## Table of longitudinal speed of sound, density and Debye temperature for crystals that contain zinc

The table lists the longitudinal speed of sound, density and Debye temperature of 15 crystals that contain zinc, as calculated with SevenNet-l3i5 in SevenNet.

```
crystal,longitudinal speed of sound (km/s),density (g/cm³),elastic Debye temperature (K)
MgZnHg2Se4 (C2),3.3,5.97,176
MgZnCdS3 (P3m1),4.8,3.58,271
MgZn3Se4 (Pm-3m),4.4,5.62,292
ZnCd2Se3 (I-4m2),3.6,5.26,193
MgZn4O5 (R-3m),6.5,6.03,501
Zn2Hg2Te3S (Pmm2),3.1,6.46,166
MgZnCd4O6 (Cm),4.9,5.74,286
Ca3ZnO4 (P4/mmm),7.1,3.92,580
ZnSiO3 (C2/m),7.2,4.78,556
MgZn6CdO8 (Cm),5.7,5.28,371
Zn2Hg2TeSe2S (R3m),3.2,6.39,171
Mg4ZnO5 (Immm),8.1,4.13,723
MgScZnAl3O8 (R3m),8.6,3.93,710
ZnF2 (rutile),5.5,4.68,384
ZnCdHgTe3 (Imm2),3.0,6.16,155
```

Crystals with a higher density mostly have a lower longitudinal speed of sound. Not all crystals follow this pattern. For MgZn4O5, the density is 6.03 g/cm³ and thus higher than the 5.26 g/cm³ of ZnCd2Se3, while the longitudinal speed of sound of MgZn4O5 (6.5 km/s) is higher than that of ZnCd2Se3 (3.6 km/s). The mean density is 6.25 g/cm³ for the 4 crystals that contain mercury and 4.81 g/cm³ for all others. Zn2Hg2Te3S shows the highest density of the table and MgZnCdS3 the lowest. Although the density is almost equal for MgZnHg2Se4 (5.97 g/cm³) and MgZn4O5 (6.03 g/cm³), the longitudinal speed of sound differs clearly, at 3.3 km/s against 6.5 km/s.